Here we have 11 lead-doped crystals that contain oxygen, and the table gives their gap between filled and empty levels and substitution energy as we calculate them with PBE in the unnamed code.

```json
[
  {"crystal": "GaCuSiO4", "crystal structure": "Cc", "defect": "Pb-doped, cell of 42 atoms", "gap between filled and empty levels (eV)": 0.00, "substitution energy (eV)": 0.0},
  {"crystal": "ScAlMgO4", "crystal structure": "R3m", "defect": "Pb-doped, cell of 28 atoms", "gap between filled and empty levels (eV)": 0.00, "substitution energy (eV)": 7.4},
  {"crystal": "InCuO2", "crystal structure": "R-3m", "defect": "Pb-doped, cell of 28 atoms", "gap between filled and empty levels (eV)": 0.00, "substitution energy (eV)": 1.8},
  {"crystal": "Ti4Bi2O11", "crystal structure": "C2/m", "defect": "Pb-doped, cell of 34 atoms", "gap between filled and empty levels (eV)": 0.00, "substitution energy (eV)": 1.3},
  {"crystal": "AlGa3O6", "crystal structure": "Cm", "defect": "Pb-doped, cell of 30 atoms", "gap between filled and empty levels (eV)": 0.00, "substitution energy (eV)": 4.1},
  {"crystal": "ScInO3", "crystal structure": "R3c", "defect": "Pb-doped, cell of 40 atoms", "gap between filled and empty levels (eV)": 0.12, "substitution energy (eV)": 2.2},
  {"crystal": "Sc3GaO6", "crystal structure": "R-3", "defect": "Pb-doped, cell of 40 atoms", "gap between filled and empty levels (eV)": 0.15, "substitution energy (eV)": 7.7},
  {"crystal": "ScB3O6", "crystal structure": "C2", "defect": "Pb-doped, cell of 40 atoms", "gap between filled and empty levels (eV)": 0.18, "substitution energy (eV)": 7.1},
  {"crystal": "Ba2NaCu2AgO4", "crystal structure": "P-1", "defect": "Pb-doped, cell of 30 atoms", "gap between filled and empty levels (eV)": 0.50, "substitution energy (eV)": 1.1},
  {"crystal": "BaSrTi2O6", "crystal structure": "P4mm", "defect": "Pb-doped, cell of 40 atoms", "gap between filled and empty levels (eV)": 1.83, "substitution energy (eV)": 4.2},
  {"crystal": "SrHfO3", "crystal structure": "I4/mcm", "defect": "Pb-doped, cell of 40 atoms", "gap between filled and empty levels (eV)": 4.05, "substitution energy (eV)": 4.1}
]
```

Knowing the gap between filled and empty levels of a crystal here tells us little about its substitution energy.